## Calculated band gap, surface energy and electron affinity for films that contain phosphorus

The values in the table are computed ones: the band gap, surface energy and electron affinity of 6 films that contain phosphorus, from PBEsol runs in Quantum ESPRESSO 7.5.

| crystal | crystal structure | film | band gap (eV) | surface energy (J/m²) | electron affinity (eV) |
|---|---|---|---|---|---|
| AlGa2P3(11-20) | P3m1 | 7.7 Å | 1.18 | 0.9 | 4.334 |
| AlGa2P2N(11-20) | P3m1 | 5.5 Å | 0.55 | 0.8 | 4.762 |
| Al3GaSb3P(010) | Cm | 10.6 Å | 0.48 | 0.6 | 4.432 |
| GaIn4As4P(010) | Imm2 | 4.2 Å | 0.88 | 0.5 | 4.138 |
| In2CuPS2(100) | I-4m2 | 4.0 Å | 0.83 | 0.5 | 4.232 |
| Li4PC2N3(110) | Amm2 | 6.0 Å | 3.04 | 0.2 | 1.704 |

In the band gap column the two ends are Li4PC2N3(110) and Al3GaSb3P(010): Li4PC2N3(110) has the largest band gap with 3.04 eV, and Al3GaSb3P(010) the smallest band gap with 0.48 eV. The electron affinity and the band gap broadly run against each other here. Where the electron affinity is larger, the band gap is mostly smaller. Compare AlGa2P3(11-20) with GaIn4As4P(010). Although AlGa2P3(11-20) has a larger electron affinity (4.334 eV versus 4.138 eV), its band gap is larger (1.18 eV versus 0.88 eV). Averaged over the 3 crystals that contain aluminium, the band gap is 0.74 eV. For the remaining crystals the average is 1.58 eV.